Crystals that contain sulfur: mean nearest-neighbour distance, Young's modulus and bulk modulus

For 11 crystals that contain sulfur, the table gives the mean nearest-neighbour distance, Young's modulus and bulk modulus as calculated with PET-MAD-S 1.6+D3(BJ) in UPET. The mean atomic mass requires no calculation beyond the formula.

| crystal | mean nearest-neighbour distance (Å) | Young's modulus (GPa) | mean atomic mass (u) | bulk modulus (GPa) |
|---|---|---|---|---|
| NbReMo2S8 (Imm2) | 2.4036 | 98.58 | 61 | 58 |
| Zr3HfSn4S16 (P2/m) | 2.5581 | 68.06 | 60 | 45 |
| MgZn2CdTeS3 (Pmm2) | 2.4235 | 61.38 | 61 | 61 |
| ZrPtS4 (P2/m) | 2.4441 | 60.54 | 69 | 38 |
| HfSeS (P2/m) | 2.5823 | 55.43 | 97 | 33 |
| Sn4Se5S3 (P3m1) | 2.6391 | 51.61 | 80 | 38 |
| In4Se3S (P-6m2) | 2.6130 | 40.59 | 91 | 30 |
| Hg7Se3S4 (R3m) | 2.5869 | 33.87 | 126 | 52 |
| Sb4SeS3I4 (Pm) | 2.7155 | 28.72 | 97 | 21 |
| Sb2SeSI2 (Pmn2_1) | 2.7399 | 28.17 | 101 | 21 |
| Rb2B2SeS5 (P2_1) | 2.2165 | 27.68 | 43 | 22 |

Highest value of Young's modulus: NbReMo2S8, 98.58 GPa. Lowest value: Rb2B2SeS5, 27.68 GPa. The Young's modulus and the bulk modulus tend to rise together. An exception: HfSeS, with a higher Young's modulus than Hg7Se3S4 (55.43 GPa against 33.87 GPa), has a bulk modulus of 33 GPa, which is lower than the 52 GPa of Hg7Se3S4. With Young's modulus values of 61.38 GPa and 60.54 GPa, MgZn2CdTeS3 and ZrPtS4 are nearly alike in this respect, yet their bulk modulus is 61 GPa and 38 GPa, respectively.